# The distance to the site's neighbours, change in volume per atom and substitution energy of copper-doped crystals

In this table you will find 11 copper-doped crystals. I computed their distance to the site's neighbours, change in volume per atom and substitution energy with MACE-MPA-0, running MACE 0.3.16.

| crystal | crystal structure | defect | mean distance to neighbours (Å) | change in volume (%) | substitution energy (eV) |
|---|---|---|---|---|---|
| MgHfSi2O7 | C2 | Cu-doped, cell of 44 atoms | 2.3305 | 0.3 | 4.996 |
| Ni2AgSn | Heusler | Cu-doped, cell of 32 atoms | 2.6989 | 0.5 | 0.169 |
| Ca2ZnN2 | I4/mmm | Cu-doped, cell of 25 atoms | 1.8470 | -0.3 | 0.538 |
| SrIr2 | cubic Laves | Cu-doped, cell of 24 atoms | 2.7689 | 0.0 | -0.142 |
| Ni4Pt4Si5Ge3 | Pm | Cu-doped, cell of 32 atoms | 2.6115 | 0.5 | 1.141 |
| CaZnO2 | P3m1 | Cu-doped, cell of 48 atoms | 2.2000 | -1.3 | 4.858 |
| Al3CoNi2 | P-3m1 | Cu-doped, cell of 36 atoms | 2.5428 | 0.6 | 0.583 |
| Pt | fcc | Cu-doped, cell of 27 atoms | 2.7646 | -1.0 | -0.504 |
| AgInTe2 | R3m | Cu-doped, cell of 28 atoms | 2.5980 | -1.8 | -0.033 |
| BN | wurtzite | Cu-doped, cell of 48 atoms | 1.8411 | 4.5 | 6.679 |
| AlAgS2 | I-42d | Cu-doped, cell of 32 atoms | 2.4076 | -1.8 | 0.050 |

Where the substitution energy is higher, the distance to the site's neighbours is mostly smaller. Not every pair fits. For Cu-doped Ni4Pt4Si5Ge3 and Cu-doped AlAgS2 the substitution energy is 1.141 eV and 0.050 eV, the distance to the site's neighbours 2.6115 Å and 2.4076 Å, so Cu-doped Ni4Pt4Si5Ge3 has the larger distance to the site's neighbours in spite of its higher substitution energy. Every defect considered is neutral, and I measure its energy against the pure elements as the source and sink of atoms.